Crystals of space group Imma: formation energy, density of states near the Fermi level, volume per atom and density

The following table covers 15 crystals of space group Imma. Their formation energy, density of states near the Fermi level, volume per atom and density are not measured values but results of r2SCAN calculations that I carried out with VASP.

\begin{tabular}{lrrrr}
\hline
crystal & formation energy (eV/atom) & DOS within 0.2 eV of the Fermi level (states/eV per atom) & volume per atom (Å³) & density (g/cm³) \\
\hline
RuW & 0.24 & 0.98 & 15.13 & 15.6 \\
TiCoCu & -0.06 & 0.89 & 12.52 & 7.5 \\
VRu & -0.28 & 0.86 & 13.36 & 9.5 \\
TiRu & -0.58 & 0.72 & 14.63 & 8.5 \\
MnRu & -0.03 & 0.71 & 13.75 & 9.4 \\
ScFeCo & -0.29 & 0.52 & 14.23 & 6.2 \\
YFeCo & -0.10 & 0.50 & 16.09 & 7.0 \\
WMo & 0.00 & 0.47 & 15.83 & 14.7 \\
AlCuIr & -0.29 & 0.40 & 12.89 & 12.1 \\
SrRuO3 & -2.09 & 0.24 & 12.19 & 6.4 \\
In2PTe & -0.12 & 0.22 & 27.92 & 5.8 \\
AlCuAg & -0.11 & 0.21 & 14.52 & 7.6 \\
Zn3SiO & -0.26 & 0.15 & 14.58 & 5.5 \\
Cd3SiO & -0.17 & 0.15 & 18.86 & 6.7 \\
Mg3SiO & -1.14 & 0.03 & 14.56 & 2.7 \\
\hline
\end{tabular}

- Where one crystal has a higher density than another, its density of states near the Fermi level is in most cases higher too.
- WMo does not fit this tendency: its density is higher than that of TiCoCu (14.7 g/cm³ against 7.5 g/cm³), yet its density of states near the Fermi level is lower (0.47 states/eV per atom against 0.89 states/eV per atom).
- AlCuAg and ScFeCo form another exception. In my results the density of AlCuAg is 7.6 g/cm³ and that of ScFeCo is 6.2 g/cm³, making it the higher density of the two. The density of states near the Fermi level of AlCuAg, however, is 0.21 states/eV per atom, which is lower than the 0.52 states/eV per atom found for ScFeCo.
- TiCoCu and AlCuAg have nearly the same density (7.5 g/cm³ and 7.6 g/cm³), yet their densities of states near the Fermi level differ clearly: 0.89 states/eV per atom against 0.21 states/eV per atom.
- Of the crystals in the table, RuW has the highest density (15.6 g/cm³) and Mg3SiO the lowest (2.7 g/cm³).
- Taking the 3 crystals that contain silicon as a group, I obtain a mean density of 5.0 g/cm³, against 9.2 g/cm³ for all other entries.